## Computed band gaps for crystals that contain oxygen

Below are 7 crystals that contain oxygen with their band gaps. The values come from calculations with revTPSS, run in VASP. The structures were relaxed with r2SCAN before these calculations. Unlike the other values, the mean atomic mass follows directly from the formula.

\begin{tabular}{lrr}
\hline
crystal & mean atomic mass (u) & band gap (eV) \\
\hline
Sr3Ta2O8 (R-3m) & 57.90 & 4.26 \\
Si3GeSeN4O (P1) & 30.79 & 3.89 \\
GeO2 (Cc) & 34.88 & 3.85 \\
AlCuO2 (R-3m) & 30.63 & 1.92 \\
TaRhO4 (I4\_1md) & 57.98 & 1.06 \\
Sc2O3 (P4\_2/mcm) & 27.58 & 0.50 \\
WO2 (I4\_1/amd) & 71.95 & 0.00 \\
\hline
\end{tabular}

Of these crystals, Sr3Ta2O8 has the largest band gap, at 4.26 eV. WO2 has the smallest band gap, at 0.00 eV. No clear link between band gap and mean atomic mass appears in these data.